### Calculated values of gap between filled and empty levels, outward shift of the neighbours, maximum shift of a host atom and defect formation energy across oxygen vacancies

The table below lists the gap between filled and empty levels, outward shift of the neighbours, maximum shift of a host atom and defect formation energy of 9 oxygen vacancies, calculated with PBEsol in VASP.

| crystal | crystal structure | defect | gap between filled and empty levels (eV) | mean outward shift of neighbours (Å) | max. shift of a host atom (Å) | defect formation energy (eV) |
|---|---|---|---|---|---|---|
| Al2SiO5 | Pnma | O vacancy (next to 1 Si), cell of 31 atoms | 3.73 | -0.3 | 0.25 | 6.26 |
| Hf2SiGeO8 | I-4m2 | O vacancy (next to 1 Si), cell of 35 atoms | 2.59 | -0.2 | 0.24 | 5.82 |
| Sc2Si2O7 | C2/m | O vacancy (site 3 of 3), cell of 32 atoms | 2.45 | -0.2 | 0.22 | 5.95 |
| Si2GeSnO8 | Cmm2 | O vacancy (next to 1 Ge, 1 O, 1 Si and 1 Sn), cell of 23 atoms | 2.36 | -0.2 | 0.73 | 3.95 |
| MgZnO2 | P3m1 | O vacancy (next to 4 Zn), cell of 31 atoms | 1.96 | -0.2 | 0.29 | 3.94 |
| Mg3CdO4 | Pm | O vacancy (site 3 of 4), cell of 31 atoms | 1.85 | 0.0 | 0.49 | 4.54 |
| Mg3ZnO4 | Pmm2 | O vacancy (site 1 of 4), +0.75% biaxial strain in the (010) plane, cell of 31 atoms | 1.73 | 0.0 | 0.12 | 5.35 |
| ZrTiPb2O6 | Pmm2 | O vacancy (next to 2 Ti), cell of 29 atoms | 0.83 | 0.2 | 0.23 | 4.66 |
| TiO2 | P6_3/mmc | O vacancy (site 2 of 2), cell of 35 atoms | 0.61 | -0.2 | 0.23 | 1.55 |

There is a broad tendency for a larger gap between filled and empty levels to go with a smaller outward shift of the neighbours. For the O vacancy in Mg3CdO4 and the O vacancy in TiO2 the pattern is reversed: the O vacancy in Mg3CdO4 has the larger gap between filled and empty levels (1.85 eV vs 0.61 eV) but the larger outward shift of the neighbours (0.0 Å vs -0.2 Å).